Calculations with MACE-MPA-0 in MACE supply the lattice parameter b, lattice parameter c and volume per atom of the 6 crystals of space group I2_12_12_1 that contain nitrogen gathered in the following table.

```
crystal    b (Å)   c (Å)  volume per atom (Å³)
ZrHfSiN4  7.3590   7.205                 12.65
LaZrNO2   5.9022   8.300                 14.46
LaTiSe2N  6.5435  10.138                 20.14
LaTiNO2   5.6483   7.867                 12.53
LaHfNO2   5.8559   8.159                 13.98
LaTiS2N   6.2481   9.593                 18.18
```

As a rule, the volume per atom tends to be larger where the lattice parameter c is larger. One exception is LaTiNO2: its lattice parameter c is larger than that of ZrHfSiN4 (7.867 Å against 7.205 Å), yet its volume per atom, 12.53 Å³, is smaller than that of ZrHfSiN4, 12.65 Å³. The lattice parameter c ranges from 7.205 Å for ZrHfSiN4 to 10.138 Å for LaTiSe2N.